I calculated the density and volume per atom of 7 crystals that contain oxygen with PBE. The program used was the unnamed code. The results are collected in the table. The mean atomic mass depends only on the chemical formula. It is therefore not a calculated property. Densities from PBE are usually slightly too low. This is because its volumes are slightly larger than measured.

```
crystal	structure	density (g/cm³)	volume per atom (Å³)	mean atomic mass (u)
Sb4O	I4/mmm	6.06	27.55	100.6
Bi3O	ReO3 type	8.73	30.59	160.7
Bi2Te2O3	Cmm2	7.96	21.51	103.0
Be3Te2O	P4mm	4.03	20.50	49.7
MgBe2SO2	P4/mmm	2.25	13.07	17.7
InO2	cubic Laves	6.01	13.52	48.9
AsO	Pbcm	4.05	18.64	45.5
```

When the mean atomic mass is higher, the volume per atom is usually larger too. Comparing Bi2Te2O3 and Sb4O shows an exception. The mean atomic mass is higher for Bi2Te2O3 (103.0 u) than for Sb4O (100.6 u). The volume per atom, however, is smaller for Bi2Te2O3 (21.51 Å³) than for Sb4O (27.55 Å³).